Band gaps: results for crystals of space group P2_1/c that contain oxygen

Below are 8 crystals of space group P2_1/c that contain oxygen with their band gaps. We computed them with PBEsol, using GPAW. The structures were relaxed beforehand with PBE. Unlike the other columns, the mean atomic mass follows directly from the formula.

| crystal | band gap (eV) | mean atomic mass (u) |
|---|---|---|
| TaMoO4 | 0.0 | 56.8 |
| TiWO4 | 0.0 | 49.3 |
| VWO4 | 0.0 | 49.8 |
| NbWO4 | 0.0 | 56.8 |
| TeSeO6 | 0.8 | 37.8 |
| TiSiO4 | 1.5 | 23.3 |
| SnSiO4 | 1.8 | 35.1 |
| WPbO4 | 2.5 | 75.8 |

Sorted by mean atomic mass, the crystals show no clear pattern in band gap.